Here we give calculated density of states near the Fermi level, net spin moment per atom and work function for 8 films with (0001) faces. All values come from PBEsol runs in SIESTA.

<table>
<tr><th>crystal</th><th>crystal structure</th><th>film</th><th>DOS within 0.2 eV of the Fermi level (states/eV per atom)</th><th>net moment per atom (μB)</th><th>work function (eV)</th></tr>
<tr><td>Co2Ag(0001)</td><td>–</td><td>7 Å, Co at the surface</td><td>2.195</td><td>1.2</td><td>4.5</td></tr>
<tr><td>Ni(0001)</td><td>hcp</td><td>16.1 Å</td><td>1.984</td><td>0.7</td><td>5.0</td></tr>
<tr><td>Co3Ru(0001)</td><td>P6_3/mmc</td><td>8.0 Å</td><td>1.820</td><td>0.9</td><td>5.0</td></tr>
<tr><td>Ti6AlPb(0001)</td><td>–</td><td>10 Å, Al at the surface</td><td>1.346</td><td>0.2</td><td>3.9</td></tr>
<tr><td>Ti6InPb(0001)</td><td>–</td><td>10 Å, In at the surface</td><td>1.321</td><td>0.3</td><td>4.0</td></tr>
<tr><td>Ti6SnPb(0001)</td><td>–</td><td>10 Å, Sn at the surface</td><td>1.300</td><td>0.2</td><td>3.9</td></tr>
<tr><td>CrMoSn4(0001)</td><td>–</td><td>10 Å, Mo at the surface</td><td>0.744</td><td>0.5</td><td>4.1</td></tr>
<tr><td>TiCoO3(0001)</td><td>R-3</td><td>9.2 Å</td><td>0.718</td><td>0.6</td><td>4.7</td></tr>
</table>

As the work function rises, the net spin moment per atom mostly rises too, though not in every case. Ni(0001) runs against this trend: its work function is larger than that of Co2Ag(0001) (5.0 eV against 4.5 eV), yet its net spin moment per atom, at 0.7 μB, is smaller than the 1.2 μB of Co2Ag(0001). For the 3 crystals that contain lead, the mean work function is 3.9 eV, compared with 4.7 eV for all other entries.